We calculated the ionisation energy, band gap, electron affinity and surface energy of 14 films with (110) faces that contain bromine with PBEsol, using VASP. The results are summarized in the table.

| crystal | crystal structure | film | ionisation energy (eV) | band gap (eV) | electron affinity (eV) | surface energy (J/m²) |
|---|---|---|---|---|---|---|
| CsBr(110) | CsCl type | 12.0 Å | 5.234 | 4.0 | 1.278 | 0.152 |
| Cs3I2Br(110) | P4/mmm | 6.3 Å | 5.132 | 3.7 | 1.441 | 0.128 |
| RbKIBr(110) | P4/mmm | 3.5 Å | 5.661 | 4.1 | 1.585 | 0.113 |
| Rb2IBr(110) | P4/mmm | 17.7 Å | 5.734 | 4.0 | 1.750 | 0.081 |
| Na3BrCl2(110) | I4/mmm | 11.4 Å | 6.533 | 4.6 | 1.887 | 0.147 |
| Na2BrCl(110) | P4/mmm | 14.4 Å | 6.532 | 4.6 | 1.969 | 0.142 |
| CaBrCl(110) | P2/m | 3.5 Å | 6.426 | 4.1 | 2.286 | 0.316 |
| NaBr(110) | rock salt | 12.6 Å | 5.977 | 3.6 | 2.331 | 0.293 |
| TlBr(110) | rock salt | 9.3 Å | 5.431 | 2.7 | 2.759 | 0.150 |
| CuBr(110) | zinc blende | 7.9 Å | 5.346 | 1.2 | 4.195 | 0.069 |
| Cs2TiBr2Cl4(110) | Imm2 | 6.0 Å | 6.288 | 1.9 | 4.357 | 0.067 |
| Cs2PtBr6(110) | Fm-3m | 3.8 Å | 6.250 | 1.9 | 4.381 | 0.121 |
| AgBr(110) | rock salt | 14.0 Å | 5.347 | 0.6 | 4.767 | 0.352 |
| Ti2SnBrN3(110) | P4/mmm | 4.3 Å | 5.305 | 0.4 | 4.904 | 0.041 |

In most cases, a crystal whose electron affinity is larger has a smaller band gap. Compare Na3BrCl2(110) with CsBr(110): the electron affinity is 1.887 eV for Na3BrCl2(110) and 1.278 eV for CsBr(110), so Na3BrCl2(110) has the larger electron affinity. Its band gap, however, is larger, 4.6 eV against 4.0 eV. Na2BrCl(110) and Cs3I2Br(110) also run against the tendency: Na2BrCl(110) has the larger electron affinity (1.969 eV against 1.441 eV), yet its band gap is larger (4.6 eV against 3.7 eV). Of the crystals listed, 3 contain sodium. Their mean band gap is 4.3 eV, compared with 2.6 eV for the others.